15 crystals that contain strontium with their longitudinal speed of sound, bulk modulus, minimum optical phonon frequency and elastic constant C11, calculated with PET-MAD-S 1.6 in UPET.

| crystal | structure | longitudinal speed of sound (km/s) | bulk modulus (GPa) | min. optical phonon at Γ (cm⁻¹) | C11 (GPa) |
|---|---|---|---|---|---|
| Na2SrPbS4 | I-42m | 3.5 | 30.31 | 58.5 | 63.2 |
| Sr2PH | P4/mmm | 4.8 | 41.90 | -37.8 | 90.8 |
| SrCdF4 | R-3m | 5.0 | 90.93 | 85.3 | 126.2 |
| BaSrCl4 | P4/mmm | 4.0 | 35.44 | 73.0 | 52.9 |
| SrCdSi | P-6m2 | 4.3 | 45.27 | 103.4 | 118.5 |
| SrMg2Al | P4/mmm | 4.8 | 31.85 | 120.5 | 40.3 |
| SrPd2GeAs | I4mm | 4.1 | 80.58 | 53.0 | 131.8 |
| Sr2Ag2SbAs | P-6m2 | 3.8 | 47.60 | 40.0 | 111.8 |
| SrNbO3 | cubic perovskite | 7.1 | 179.77 | 91.6 | 362.4 |
| BaSrH4 | P4/mmm | 4.5 | 30.81 | 108.0 | 68.7 |
| BaSrSn6 | Fm-3m | 3.2 | 40.96 | -81.9 | 58.8 |
| Sr2VAlO6 | Fm-3m | 8.2 | 184.31 | 145.7 | 317.1 |
| SrAl2GaSi | P-3m1 | 5.0 | 54.30 | 35.8 | 98.8 |
| SrCuAgSi | R3m | 4.2 | 57.60 | 94.7 | 124.9 |
| Sr3GeSe4 | Pm-3m | 4.4 | 48.18 | -151.5 | 113.3 |

Mostly, a crystal with a higher elastic constant C11 also has a higher bulk modulus. Against the trend, SrCdSi has a higher elastic constant C11 than SrAl2GaSi, 118.5 GPa against 98.8 GPa, while its bulk modulus of 45.27 GPa is lower than the 54.30 GPa of SrAl2GaSi. Likewise, Na2SrPbS4 has a higher elastic constant C11 than BaSrCl4 (63.2 GPa against 52.9 GPa) but a lower bulk modulus (30.31 GPa against 35.44 GPa). Sr2VAlO6 tops the table in bulk modulus with 184.31 GPa, and Na2SrPbS4 comes last with 30.31 GPa. Any negative frequency in the table represents an imaginary phonon mode, meaning that the structure cannot be stable in this form.